Below are net spin moment per atom and density of states near the Fermi level of 11 films that contain manganese, all computed with LDA using SIESTA 5.4.2. These calculations use structures relaxed with PBEsol.

| crystal | crystal structure | film | net moment per atom (μB) | DOS within 0.2 eV of the Fermi level (states/eV per atom) |
|---|---|---|---|---|
| Ba2TiMnSe6(10-10) | P-3m1 | 18.0 Å | 0.3 | 0.334 |
| Mn2ZnAl(110) | P4/mmm | 3.8 Å | 1.6 | 1.156 |
| Mn2Ga5(100) | P4/mbm | 8.7 Å | 0.7 | 0.501 |
| MnAu4(110) | I4/m | 4.5 Å | 0.9 | 0.318 |
| CaMnFeAs2(100) | I-4m2 | 3.8 Å | 1.0 | 0.744 |
| MnRh2Sn(110) | Heusler | 6.6 Å | 1.1 | 0.741 |
| MnAlGe(001) | P4/nmm | 17.5 Å | 0.6 | 0.688 |
| MnFe2Ni3(001) | P2/m | 6.1 Å | 1.7 | 1.287 |
| MnFeCo2(110) | P4mm | 5.1 Å | 2.2 | 1.604 |
| MnFeNiPd(110) | Pmm2 | 6.4 Å | 1.9 | 0.916 |
| MnFe2(001) | Fmmm | 17.9 Å | 1.6 | 1.271 |

The net spin moment per atom spans from 0.3 μB for Ba2TiMnSe6(10-10) to 2.2 μB for MnFeCo2(110). Where the density of states near the Fermi level is higher, the net spin moment per atom is usually larger too. Compared with MnAu4(110), MnAlGe(001) has a higher density of states near the Fermi level (0.688 states/eV per atom, 0.318 states/eV per atom) and still a smaller net spin moment per atom (0.6 μB, 0.9 μB). Crystals that contain iron (5 in all) average 1.7 μB in net spin moment per atom, against 0.9 μB for the remaining ones.